Data on sheets that contain selenium: ionisation energy, interlayer binding energy and electron affinity

Each of the 6 sheets that contain selenium below appears with its ionisation energy, interlayer binding energy and electron affinity, computed with r2SCAN+D3(BJ) in VASP.

| crystal | form | ionisation energy (eV) | binding energy of the two layers (J/m²) | electron affinity (eV) |
|---|---|---|---|---|
| SnSe2 | parallel, Se over Sn | 6.31 | 0.26 | 5.429 |
| HfTeSe | turned 180°, Se over Te | 4.93 | 0.21 | 4.811 |
| Bi2TeSe2 | turned 180°, Se over Te | 5.84 | 0.31 | 4.695 |
| BiSbTeSe2 | parallel, Se over Se | 5.68 | 0.18 | 4.654 |
| Sb2TeSe2 | turned 180°, Se over Se | 5.49 | 0.18 | 4.578 |
| GaSe | parallel, Se over Se | 5.83 | 0.17 | 3.614 |

Of all entries, Bi2TeSe2 has the highest interlayer binding energy (0.31 J/m²) and GaSe the lowest (0.17 J/m²). In general, a higher interlayer binding energy goes with a larger electron affinity in this table, though not in every case. One case against the tendency: Bi2TeSe2, with a higher interlayer binding energy than SnSe2 (0.31 J/m² against 0.26 J/m²), has an electron affinity of 4.695 eV, which is smaller than the 5.429 eV of SnSe2.